Degree of spin polarisation near the Fermi level and maximum atomic spin moment of crystals that contain iron

The following table gives the degree of spin polarisation near the Fermi level and maximum atomic spin moment for 11 crystals that contain iron. The values are results of rVV10 calculations run in VASP. Structural relaxation had been performed separately, with PBEsol, before the values reported here were computed. The column for mean atomic mass requires no calculation, since it is determined by the chemical formula.

| crystal | structure | mean atomic mass (u) | degree of spin polarisation (%) | max. spin moment of an atom (μB) |
|---|---|---|---|---|
| Fe2Ni2PdPt3 | Pmmm | 115 | 57.7 | 3.05 |
| Fe2Ni2Pt3Ir | Pmmm | 126 | 19.4 | 2.96 |
| Fe2Ni2CuPt3 | Pmmm | 110 | 57.9 | 2.96 |
| Fe3Pd | Fm-3m | 68 | 69.5 | 2.80 |
| Sr2TiFeO6 | P4/mmm | 37 | 59.8 | 2.69 |
| FeNi | P4/mmm | 57 | 22.6 | 2.48 |
| Sr2AlFeO6 | P4/mmm | 35 | 25.9 | 2.37 |
| GaFe4Os2Sn | Amm2 | 99 | 15.0 | 2.14 |
| Fe3Ni | Cu3Au type | 57 | 19.7 | 1.79 |
| FeW3 | Fm-3m | 152 | 29.1 | 1.72 |
| FeGe | P2_13 | 64 | 65.9 | 1.11 |

For the crystals considered here, the mean atomic mass and the degree of spin polarisation near the Fermi level vary largely independently of each other.